# Work function and mean nearest-neighbour distance for a set of films with (110) faces that contain nitrogen

The table below lists 15 films with (110) faces that contain nitrogen with their work function and mean nearest-neighbour distance, all calculated with PBE in CP2K.

```
crystal           crystal structure                    film  work function (eV)  mean nearest-neighbour distance (Å)
VN(110)                 zinc blende                   7.7 Å                 4.6                               1.8498
V2N(110)                   I4_1/amd                   7.0 Å                 3.6                               1.9198
Ti2N(110)                  I4_1/amd                   5.8 Å                 3.1                               1.9898
WMoN(110)                    I4_1md                   6.0 Å                 4.2                               2.0027
TiN(110)                  rock salt                   9.0 Å                 3.1                               2.0518
Ti2CN(110)                   P4/mmm                   4.2 Å                 3.2                               2.0742
HfN(110)                  rock salt                   8.0 Å                 3.6                               2.1752
ZrN(110)                  rock salt                   6.4 Å                 2.9                               2.1873
HfNbCN(110)                  P4/mmm                   6.7 Å                 3.2                               2.1907
Zr2InTlC2N2(110)                  –  9 Å, Tl at the surface                 3.3                               2.2004
ZrInCN(110)                       –  9 Å, In at the surface                 3.6                               2.2203
ScInN2(110)                  P4/mmm                   6.8 Å                 3.9                               2.2493
YInN2(110)                   P4/mmm                   4.8 Å                 3.6                               2.3005
InN(110)                  rock salt                  11.5 Å                 4.5                               2.3066
In2SbN(110)                       –   9 Å, N at the surface                 4.5                               2.4183
```

The mean nearest-neighbour distance is largest for In2SbN(110) (2.4183 Å) and smallest for VN(110) (1.8498 Å). In this table there is no clear relation between the mean nearest-neighbour distance and the work function. A good pair to compare is Ti2N(110) and WMoN(110). Their mean nearest-neighbour distances are close, at 1.9898 Å and 2.0027 Å, while their work functions are well apart, at 3.1 eV and 4.2 eV.